Maximum gap near the Fermi level and maximum atomic spin moment of point defects in crystals that contain silicon

This table holds calculated maximum gap near the Fermi level and maximum atomic spin moment for 9 point defects in crystals that contain silicon. The method is PBEsol, and the program is GPAW 26.7.0. Before these calculations, the structures had been relaxed with PBE.

| crystal | crystal structure | defect | max. gap near the Fermi level (eV) | max. spin moment of an atom (μB) |
|---|---|---|---|---|
| SiO2 | P3_121 | 8.33% Al | 5.437 | 0.11 |
| HfSiO4 | F-43m | Ga-doped, cell of 24 atoms | 4.695 | 0.07 |
| Si2GeN4 | I-42d | Al-doped, cell of 28 atoms | 2.970 | 0.03 |
| MgSiO3 | C2/m | Cu-doped, cell of 30 atoms | 2.460 | 0.64 |
| Si3N4 | P6_3/m | N vacancy (site 1 of 2), cell of 27 atoms | 2.275 | 0.11 |
| NaLiSi2Ge2N6 | Cm | 5.56% C | 2.178 | 0.23 |
| Si3SnO8 | C2/m | 12.5% N | 1.466 | 0.31 |
| Si5GeN8 | Pm | Se-doped, cell of 28 atoms | 1.038 | 0.12 |
| TiPtSi | half-Heusler | 12.5% Mn | 0.241 | 3.33 |

The maximum atomic spin moment ranges from 0.03 μB for Al-doped Si2GeN4 up to 3.33 μB for TiPtSi with 12.5% Mn. Crystals with a larger maximum atomic spin moment mostly have a smaller maximum gap near the Fermi level. Cu-doped MgSiO3 and Se-doped Si5GeN8 go against this. Cu-doped MgSiO3 has the larger maximum atomic spin moment, 0.64 μB to 0.12 μB, while its maximum gap near the Fermi level of 2.460 eV is larger than the 1.038 eV of Se-doped Si5GeN8.